We calculated Young's modulus, Debye temperature and density for 20 crystals with the half-Heusler structure. All values come from PBE calculations carried out in VASP 6.6.1.

| crystal | Young's modulus (GPa) | elastic Debye temperature (K) | density (g/cm³) |
|---|---|---|---|
| LiMgAl | 16 | 232 | 1.55 |
| GaCuSi | 40 | 215 | 5.46 |
| LiMgSb | 46 | 252 | 3.91 |
| CaMgSi | 72 | 430 | 2.00 |
| MgPtSb | 92 | 238 | 8.85 |
| YPdBi | 96 | 231 | 8.81 |
| LiZnAs | 97 | 374 | 4.59 |
| ScAuGe | 103 | 262 | 8.42 |
| ScPdSb | 119 | 306 | 6.99 |
| LiZnP | 121 | 491 | 3.61 |
| LaOF | 125 | 370 | 6.03 |
| ScPtSb | 139 | 288 | 9.20 |
| TiRuTe | 144 | 325 | 7.96 |
| HfPtGe | 161 | 272 | 12.61 |
| ScNiSb | 163 | 392 | 6.53 |
| IrMoSi | 181 | 330 | 10.46 |
| TiFeP | 181 | 497 | 5.43 |
| LiZnN | 202 | 639 | 4.80 |
| RuMoSi | 203 | 415 | 7.64 |
| ZrCoP | 211 | 473 | 6.49 |

In Debye temperature, the table spans from GaCuSi, at 215 K, up to LiZnN, at 639 K. There is a general tendency for a higher Young's modulus to go with a higher Debye temperature. The comparison of HfPtGe with CaMgSi runs against the tendency: the Young's modulus of HfPtGe is higher (161 GPa against 72 GPa), whereas its Debye temperature is lower (272 K against 430 K). In the series LiZnN 639 K, LiZnP 491 K, LiZnAs 374 K, only one element changes, moving down a group of the periodic table, and the Debye temperature falls at each step. Among the 3 crystals that contain zinc, the Debye temperature averages 501 K. For the remaining crystals, the average is 325 K.